## Table of density, net spin moment per atom and volume per atom for crystals of space group P4/nmm

The density, net spin moment per atom and volume per atom were calculated for 7 crystals of space group P4/nmm. The method is PBE. The program is the unnamed code.

| crystal | density (g/cm³) | net moment per atom (μB) | volume per atom (Å³) |
|---|---|---|---|
| SmSbTe | 7.290 | 1.786 | 30.35 |
| LiTiPbH6 | 4.228 | 0.099 | 11.70 |
| PrSbTe | 7.171 | 0.670 | 30.12 |
| FeAuSeO | 8.527 | 0.000 | 16.93 |
| TmCuAs2 | 8.431 | 0.373 | 18.82 |
| CeMgBiSb | 7.248 | 0.356 | 28.36 |
| NaGdInHg | 7.875 | 1.788 | 26.13 |

The net spin moment per atom is largest for NaGdInHg (1.788 μB) and smallest for FeAuSeO (0.000 μB). The volume per atom and the net spin moment per atom tend to rise together. A larger volume per atom mostly goes with a larger net spin moment per atom.

One exception is PrSbTe. It has a larger volume per atom than NaGdInHg (30.12 Å³ against 26.13 Å³), but a smaller net spin moment per atom (0.670 μB against 1.788 μB). SmSbTe and PrSbTe are close in volume per atom (30.35 Å³ and 30.12 Å³). They are far apart in net spin moment per atom (1.786 μB and 0.670 μB).